The table lists the static permittivity, band gap, density and birefringence of 10 crystals of space group I-4 that contain selenium, as calculated with r2SCAN in the unnamed code. It should be borne in mind that such calculations do not establish whether every one of these crystals can be made. Some are known only on paper.

```json
[
  {"crystal": "AlGaSe5", "static relative permittivity": 23.95, "band gap (eV)": 2.0, "density (g/cm³)": 4.6, "birefringence, extraordinary less ordinary index": -0.65},
  {"crystal": "AlAgSiSe4", "static relative permittivity": 8.52, "band gap (eV)": 2.3, "density (g/cm³)": 4.6, "birefringence, extraordinary less ordinary index": -0.05},
  {"crystal": "Al2CdSe4", "static relative permittivity": 8.42, "band gap (eV)": 2.7, "density (g/cm³)": 4.4, "birefringence, extraordinary less ordinary index": -0.02},
  {"crystal": "GaAgSiSe4", "static relative permittivity": 9.22, "band gap (eV)": 2.1, "density (g/cm³)": 4.8, "birefringence, extraordinary less ordinary index": -0.01},
  {"crystal": "Mg4BeSe5", "static relative permittivity": 7.09, "band gap (eV)": 3.5, "density (g/cm³)": 3.4, "birefringence, extraordinary less ordinary index": 0.00},
  {"crystal": "Zn4BeSe5", "static relative permittivity": 9.17, "band gap (eV)": 2.4, "density (g/cm³)": 5.1, "birefringence, extraordinary less ordinary index": 0.00},
  {"crystal": "ZnAl2Se4", "static relative permittivity": 8.31, "band gap (eV)": 2.9, "density (g/cm³)": 4.3, "birefringence, extraordinary less ordinary index": 0.00},
  {"crystal": "ZnAlGaSe4", "static relative permittivity": 8.99, "band gap (eV)": 2.5, "density (g/cm³)": 4.7, "birefringence, extraordinary less ordinary index": 0.03},
  {"crystal": "LiGaSiSe4", "static relative permittivity": 8.04, "band gap (eV)": 3.1, "density (g/cm³)": 4.0, "birefringence, extraordinary less ordinary index": 0.05},
  {"crystal": "MgAlGaSe4", "static relative permittivity": 8.01, "band gap (eV)": 2.9, "density (g/cm³)": 4.0, "birefringence, extraordinary less ordinary index": 0.06}
]
```

The density is highest for Zn4BeSe5, at 5.1 g/cm³, and lowest for Mg4BeSe5, at 3.4 g/cm³. Crystals with a higher static permittivity tend to have a higher density as well. An exception is found in AlGaSe5 and Zn4BeSe5: although the static permittivity of AlGaSe5 is higher (23.95 against 9.17), its density is lower than that of Zn4BeSe5 (4.6 g/cm³ against 5.1 g/cm³). Averaged over the 3 crystals that contain zinc, the density is 4.7 g/cm³. For the remaining crystals the mean is 4.3 g/cm³.